The following table reports calculated work function and net spin moment per atom for 6 films with (001) faces. The calculations were made with vdW-DF-cx, and SIESTA was used throughout. Before these calculations, the structures were relaxed with a different method, PBE.

| crystal | crystal structure | film | work function (eV) | net moment per atom (μB) |
|---|---|---|---|---|
| FeCo4(001) | Immm | 6.3 Å | 4.1 | 1.9 |
| Fe3Ni2(001) | Immm | 13.3 Å | 3.9 | 1.8 |
| Co3Cu2(001) | Immm | 6.3 Å | 4.3 | 1.0 |
| CoNiPt(001) | P2/m | 19.2 Å | 5.0 | 1.0 |
| Ni3Pt2(001) | C2/m | 12.6 Å | 4.5 | 0.6 |
| NiPd(001) | Pmmn | 21.6 Å | 4.6 | 0.5 |

As a rule, the net spin moment per atom and the work function move in opposite directions in this table, although individual crystals may depart from this. The tendency does not hold for CoNiPt(001) and Ni3Pt2(001). With a net spin moment per atom of 1.0 μB, CoNiPt(001) lies above Ni3Pt2(001) at 0.6 μB, yet the work function of CoNiPt(001) is larger, with 5.0 eV against 4.5 eV. The largest net spin moment per atom in the table belongs to FeCo4(001) (1.9 μB). The smallest is that of NiPd(001) (0.5 μB).